Computed mean nearest-neighbour distance and effective hole mass across crystals of space group Imm2

For 10 crystals of space group Imm2, we calculated mean nearest-neighbour distance and effective hole mass with PBE, using GPAW 26.7.0. The results are given in the following table.

| crystal | mean nearest-neighbour distance (Å) | hole mass (mₑ) |
|---|---|---|
| NaLiC2 | 1.8257 | 2.035 |
| Mg2Zn2SiGeO8 | 1.8428 | 1.209 |
| Mg4H3F5 | 1.9792 | 1.592 |
| ScAlInN3 | 2.1405 | 0.497 |
| Al2BAsP2 | 2.1466 | 0.273 |
| GaB2As3 | 2.1538 | 0.201 |
| Zn3TeSe2 | 2.5106 | 0.201 |
| MgCd2SeS2 | 2.5176 | 0.403 |
| Zn4CdTe4S | 2.5669 | 0.191 |
| Cd3TeSeS | 2.6647 | 0.158 |

The effective hole mass and the mean nearest-neighbour distance tend to move in opposite directions: a larger effective hole mass usually comes with a smaller mean nearest-neighbour distance. An exception is found in MgCd2SeS2 and GaB2As3. The effective hole mass is 0.403 mₑ for MgCd2SeS2 and 0.201 mₑ for GaB2As3, so MgCd2SeS2 has the larger effective hole mass, while its mean nearest-neighbour distance, 2.5176 Å, is larger than that of GaB2As3, 2.1538 Å. Of all entries, NaLiC2 shows the smallest mean nearest-neighbour distance, 1.8257 Å, and Cd3TeSeS the largest, 2.6647 Å.

These calculations say nothing about whether all of the crystals can be made, and some of them have so far been described only on paper.